### Calculated minimum direct gaps across crystals of space group P3m1

Using HSE06 in VASP 6.6.1, we calculated the minimum direct gaps of 16 crystals of space group P3m1, and the results are listed below. Before these calculations, the crystal structures were relaxed with PBE+D3(BJ). The mean atomic mass is not a calculated result. It follows directly from the formula.

```
crystal     mean atomic mass (u)  minimum direct gap (eV)
SiGeP2                      40.7                     1.70
Ti2Sn2SeS7                  53.0                     0.61
ZrSnS4                      56.4                     2.43
Al4Te2SeS                   59.3                     2.19
BaGeCO                      59.5                     1.92
CeSO                        62.7                     1.06
Zr4Se3S5                    63.5                     1.43
TiPI                        68.6                     1.41
MgCdPI                      73.6                     1.17
Zr5Se9S                     79.9                     1.53
Ga4Te2SeS                   80.6                     1.21
ZrPI                        83.0                     2.43
CuI                         95.2                     2.85
ScAuSe2                    100.0                     0.72
In4Te2SeS                  103.2                     0.90
W2Se3S                     106.1                     1.82
```

At the top end of the minimum direct gap range sits CuI with 2.85 eV, and at the bottom end sits Ti2Sn2SeS7 with 0.61 eV. In this table, minimum direct gap and mean atomic mass show no clear relation to each other.